Each of the 15 crystals of four elements in the table was calculated with MACE-MPA-0 in MACE 0.3.16, and the table gives the resulting transverse speed of sound, elastic constant C11 and longitudinal speed of sound.

| crystal | structure | transverse speed of sound (km/s) | C11 (GPa) | longitudinal speed of sound (km/s) |
|---|---|---|---|---|
| VCrMo2N4 | P-3m1 | 4.7 | 589.7 | 8.913 |
| TiNb2MoN4 | P-3m1 | 4.6 | 565.8 | 8.637 |
| Ca2ZrTaO6 | P4/mmm | 3.4 | 245.4 | 6.758 |
| YAl2BiO6 | P-3m1 | 3.3 | 207.8 | 6.548 |
| Al3NiRhIr | P3m1 | 2.8 | 323.7 | 5.693 |
| LiCuOs2O6 | R32 | 2.7 | 333.8 | 5.640 |
| HfTa3Al2C2 | P3m1 | 3.1 | 344.6 | 5.465 |
| TiTaRuW | F-43m | 2.4 | 377.5 | 5.281 |
| LiMg2InS4 | I-42m | 2.8 | 61.2 | 5.270 |
| NiRuSiGe | P4mm | 2.1 | 319.9 | 5.253 |
| AlIn2As2P | P3m1 | 2.4 | 105.6 | 4.585 |
| ScAgSO | P3m1 | 1.9 | 103.4 | 4.514 |
| In2CdGeO6 | P-6m2 | 2.1 | 188.1 | 4.381 |
| AlInSbN | P3m1 | 2.0 | 75.4 | 4.122 |
| Sr2Au2AsP | P-6m2 | 2.0 | 119.4 | 3.586 |

In elastic constant C11, the table spans from LiMg2InS4, at 61.2 GPa, up to VCrMo2N4, at 589.7 GPa. On the whole, elastic constant C11 and longitudinal speed of sound rise together in this table: where the elastic constant C11 is higher, the longitudinal speed of sound is mostly higher too. A departure from this pattern is seen for TiTaRuW and Ca2ZrTaO6. Their elastic constants C11 are 377.5 GPa and 245.4 GPa, so TiTaRuW has the higher elastic constant C11, but the longitudinal speeds of sound are 5.281 km/s and 6.758 km/s, so the longitudinal speed of sound of TiTaRuW is lower. The comparison of In2CdGeO6 with LiMg2InS4 also runs against the tendency. The elastic constant C11 of In2CdGeO6 is higher (188.1 GPa versus 61.2 GPa), but its longitudinal speed of sound is lower (4.381 km/s versus 5.270 km/s). Of the crystals in the table, 4 contain indium. Their mean elastic constant C11 is 107.6 GPa, against 321.0 GPa for the others.